This table holds the mean nearest-neighbour distance and minimum direct gap of 14 crystals that contain tin. The numbers come from r2SCAN calculations run in VASP.

| crystal | mean nearest-neighbour distance (Å) | minimum direct gap (eV) |
|---|---|---|
| CdAg2SnS4 (I-42m) | 2.4706 | 0.63 |
| Si4Sn (R3m) | 2.3977 | 0.52 |
| Cd2SnO4 (Pbam) | 2.1328 | 1.08 |
| LaTiAlSnO6 (F-43m) | 2.0678 | 2.35 |
| K2SnAs2 (Ibam) | 2.9326 | 1.39 |
| BaHfSn2O7 (Imma) | 2.1021 | 2.85 |
| Si4SnC5 (I-4m2) | 1.9236 | 1.57 |
| SiGe2Sn (I-42d) | 2.4683 | 0.78 |
| TiSnS4 (Imma) | 2.4725 | 0.31 |
| SnO2 (I4/mmm) | 1.9166 | 2.49 |
| Sr2SnPbO6 (I4/m) | 2.1768 | 1.34 |
| Si6GeSn (Amm2) | 2.3937 | 0.62 |
| Hf3SnO8 (C2/m) | 2.0716 | 3.41 |
| HfSnO4 (Pmn2_1) | 2.0672 | 3.05 |

The minimum direct gap is largest for Hf3SnO8 (3.41 eV) and smallest for TiSnS4 (0.31 eV). Compare the mean nearest-neighbour distance and minimum direct gap columns. Mostly, where the mean nearest-neighbour distance is larger, the minimum direct gap is smaller. Compare K2SnAs2 (mean nearest-neighbour distance 2.9326 Å, minimum direct gap 1.39 eV) with Si6GeSn (mean nearest-neighbour distance 2.3937 Å, minimum direct gap 0.62 eV). K2SnAs2 has the larger mean nearest-neighbour distance, yet the larger minimum direct gap.